For 10 films with (11-20) faces that contain selenium, the ionisation energy, band gap, electron affinity and surface energy were calculated at the PBE level using VASP 6.6.1. The results are collected in the following table.

```
crystal             crystal structure   film  ionisation energy (eV)  band gap (eV)  electron affinity (eV)  surface energy (J/m²)
NaBiTeSe(11-20)                   R3m  6.5 Å                   4.572          0.594                     4.0                  0.469
Cd3Hg2SeS4(11-20)                 R3m  6.4 Å                   5.710          1.281                     4.4                  0.279
ZnCdSeS(11-20)                   P3m1  6.2 Å                   5.982          2.033                     3.9                  0.303
MgZn3Se2S2(11-20)                P3m1  6.0 Å                   5.957          2.407                     3.5                  0.352
Zn5Te2Se2S(11-20)                 R3m  6.2 Å                   5.544          1.834                     3.7                  0.256
SnPb4Te2Se3(11-20)                R3m  6.7 Å                   4.576          0.603                     4.0                  0.349
ZnCdHgSe3(11-20)                 P3m1  6.4 Å                   5.577          1.229                     4.3                  0.219
GeSnTeSe(11-20)                   R3m  6.4 Å                   4.724          0.549                     4.2                  0.310
Zn2Hg2SeS3(11-20)                P3m1  8.2 Å                   5.847          1.317                     4.5                  0.173
Pb2TeSe(11-20)                   R-3m  9.0 Å                   4.789          1.047                     3.7                  0.230
```

In general, the larger the band gap, the higher the ionisation energy, although the trend is not strict. The trend does not hold for every pair. Zn5Te2Se2S(11-20) has the larger band gap (1.834 eV against 1.281 eV), yet its ionisation energy is lower than that of Cd3Hg2SeS4(11-20) (5.544 eV against 5.710 eV). Of all entries, ZnCdSeS(11-20) has the highest ionisation energy (5.982 eV) and NaBiTeSe(11-20) the lowest (4.572 eV). Averaged over the 5 crystals that contain tellurium, the ionisation energy is 4.841 eV, compared with 5.815 eV for the remaining crystals.